I have now computed birefringence, minimum direct gap and refractive index for 10 crystals of three elements with r2SCAN+D3(BJ), running the unnamed code, and the results are collected in the following table. I did not relax the structures in this step. They come from an earlier relaxation with r2SCAN.

```
crystal           birefringence, extraordinary less ordinary index  minimum direct gap (eV)  long-wavelength refractive index
LiNbO3 (R3c)                                                -0.057                     4.07                             2.214
HfZnO3 (R-3)                                                -0.121                     4.87                             2.080
ZnGeO3 (R3c)                                                -0.025                     2.46                             2.072
HfCdO3 (R-3)                                                -0.082                     3.72                             2.071
LuVO4 (I4_1/amd)                                             0.179                     3.32                             2.037
ZnGeO3 (R-3)                                                -0.043                     3.36                             2.002
Cs3NbO8 (I-42m)                                              0.002                     3.54                             1.677
Na3NbO8 (I-42m)                                              0.050                     3.25                             1.660
Rb3NbO8 (I-42m)                                             -0.001                     3.48                             1.634
K3NbO8 (I-42m)                                               0.005                     3.43                             1.632
```

As far as I can see, the refractive index tends to run against the birefringence: where the birefringence is higher, the refractive index is usually lower. The trend fails for LuVO4 and Rb3NbO8. LuVO4 leads in birefringence, 0.179 to -0.001, and yet its refractive index of 2.037 is higher than the 1.634 of Rb3NbO8.